We calculated the maximum atomic spin moment and density of states near the Fermi level of 8 point defects in crystals that contain indium. The calculations used PBEsol and were run in VASP.

| crystal | crystal structure | defect | max. spin moment of an atom (μB) | DOS within 0.4 eV of the Fermi level (states/eV per atom) |
|---|---|---|---|---|
| MnInO3 | P6_3/mmc | O vacancy (3-fold site), cell of 29 atoms | 3.614 | 0.195 |
| MnIn2FeO6 | P-6m2 | In vacancy, cell of 29 atoms | 3.278 | 0.257 |
| In2FeS4 | spinel | Cl-doped, cell of 28 atoms | 3.114 | 0.404 |
| In2Ni6BiSb | Pmm2 | 8.33% Mn | 2.559 | 0.651 |
| Mn6GaInC2 | Fm-3m | Ga vacancy, cell of 39 atoms | 2.109 | 0.868 |
| AlInFe6C2 | Fm-3m | 8.33% Hf | 1.767 | 0.990 |
| InFe3C | Pm-3m | 12.5% Al | 1.145 | 1.013 |
| InNi3 | Cu3Au type | Sb-doped, cell of 32 atoms | 0.188 | 1.141 |

The maximum atomic spin moment is largest for the O vacancy in MnInO3 (3.614 μB) and smallest for Sb-doped InNi3 (0.188 μB). Sorted by density of states near the Fermi level, the crystals stand in exactly the reverse order of that by maximum atomic spin moment. The mean maximum atomic spin moment is 3.000 μB for the 3 crystals that contain manganese, and 1.755 μB for the others.